Crystals of space group P-43m: Young's modulus and bulk modulus

For 10 crystals of space group P-43m, Young's modulus and bulk modulus were calculated with PET-MAD-S 1.6 using UPET 0.3.1. The results are tabulated below.

| crystal | Young's modulus (GPa) | bulk modulus (GPa) |
|---|---|---|
| CuAg3Br4 | 10.01 | 35.3 |
| Cu3AgBr4 | 18.50 | 45.9 |
| Cu4I3Br | 39.01 | 47.1 |
| Ga4Sb3P | 80.53 | 54.3 |
| Ga4Sb3N | 79.12 | 62.8 |
| Mg4Cu3AuSn4 | 100.14 | 68.6 |
| Si3Ge4Sn | 96.44 | 70.2 |
| Al4As3P | 104.41 | 70.2 |
| Ga4AsN3 | 201.77 | 138.4 |
| Ga3InN4 | 235.21 | 174.7 |

A higher Young's modulus generally goes with a higher bulk modulus in this set. Against this tendency, Ga4Sb3P has a higher Young's modulus than Ga4Sb3N (80.53 GPa against 79.12 GPa) and still a lower bulk modulus (54.3 GPa against 62.8 GPa). The Young's modulus ranges from 10.01 GPa for CuAg3Br4 to 235.21 GPa for Ga3InN4. Averaged over the 3 crystals that contain nitrogen, the Young's modulus is 172.03 GPa. For the rest it is 64.15 GPa.